This table covers 16 single layers. For each, it gives the minimum direct gap, electron affinity and ionisation energy, calculated with PBEsol in VASP 6.6.1.

```
crystal       minimum direct gap (eV)  electron affinity (eV)  ionisation energy (eV)
ZrTi2S6                         0.305                    5.68                   5.883
ZrI2                            0.537                    3.70                   4.122
Hf3SnSe7S                       0.761                    5.57                   5.721
TiRuCl6                         0.950                    5.01                   5.894
TaReSe4                         1.305                    4.05                   5.274
GeSn2S6                         1.506                    5.37                   6.602
Mg3SiPb2Cl18                    1.702                    6.18                   7.887
ZrIN                            1.778                    4.40                   5.092
IrBr3                           1.786                    3.88                   5.666
ZrHfP2Cl2                       1.958                    4.68                   5.835
P2Se3                           1.996                    3.65                   5.428
SnBr2                           2.596                    4.30                   6.373
BiPN2F2                         2.640                    2.72                   5.359
MgCdBr4                         3.491                    3.71                   7.136
SnSiO3                          3.962                    1.91                   5.636
SnPHO3                          4.136                    2.03                   6.067
```

Crystals with a larger minimum direct gap tend to have a smaller electron affinity. An exception is ZrHfP2Cl2. Its minimum direct gap of 1.958 eV is larger than the 0.537 eV of ZrI2. Its electron affinity of 4.68 eV is larger than the 3.70 eV of ZrI2. Likewise, Mg3SiPb2Cl18 has a larger minimum direct gap than TiRuCl6 (1.702 eV vs. 0.950 eV) but a larger electron affinity (6.18 eV vs. 5.01 eV). On average, the minimum direct gap is 0.857 eV for the 3 crystals that contain sulfur. For the rest, it is 2.218 eV.